### Crystals of three elements: band gap, volume per atom and minimum optical phonon frequency

r2SCAN+D4 calculations performed in VASP 6.6.1 provide the band gap, volume per atom and minimum optical phonon frequency of the 15 crystals of three elements collected here.

| crystal | structure | band gap (eV) | volume per atom (Å³) | min. optical phonon at Γ (cm⁻¹) |
|---|---|---|---|---|
| K2IBr | P4/mmm | 3.9 | 34.95 | 46.14 |
| CsKS | half-Heusler | 2.4 | 39.93 | 89.19 |
| CsKTe | half-Heusler | 2.3 | 53.16 | 77.45 |
| CdH2O2 | P-3m1 | 2.2 | 9.79 | 250.20 |
| GaAlP2 | P3m1 | 1.8 | 20.18 | 100.76 |
| AlInP2 | P3m1 | 1.8 | 22.75 | 79.81 |
| GaAlAs2 | P-4m2 | 1.5 | 22.56 | 100.35 |
| Ga2AsP | P3m1 | 1.3 | 21.21 | 97.01 |
| Cd4Se3S | P-43m | 1.1 | 27.75 | 43.65 |
| MgHgTe2 | P3m1 | 0.6 | 34.24 | 26.38 |
| In2AsP | P3m1 | 0.6 | 26.81 | 49.87 |
| In2AsP | P-4m2 | 0.6 | 26.80 | 63.37 |
| GaInAs2 | P-4m2 | 0.4 | 25.25 | 57.71 |
| GaInSb2 | P3m1 | 0.0 | 31.66 | 35.61 |
| CsCdSb | P4/nmm | 0.0 | 36.51 | 23.22 |

The highest minimum optical phonon frequency in the table belongs to CdH2O2 (250.20 cm⁻¹), the lowest minimum optical phonon frequency to CsCdSb (23.22 cm⁻¹). A higher minimum optical phonon frequency is, for most entries, accompanied by a smaller volume per atom.

Compared with Cd4Se3S, CsKS combines a higher minimum optical phonon frequency (89.19 cm⁻¹ versus 43.65 cm⁻¹) with a larger volume per atom (39.93 Å³ versus 27.75 Å³), contrary to the tendency stated above. A further deviation concerns CsKTe. Its minimum optical phonon frequency is higher than that of GaInSb2 (77.45 cm⁻¹ against 35.61 cm⁻¹), but its volume per atom is nevertheless larger, at 53.16 Å³ compared with 31.66 Å³ for GaInSb2.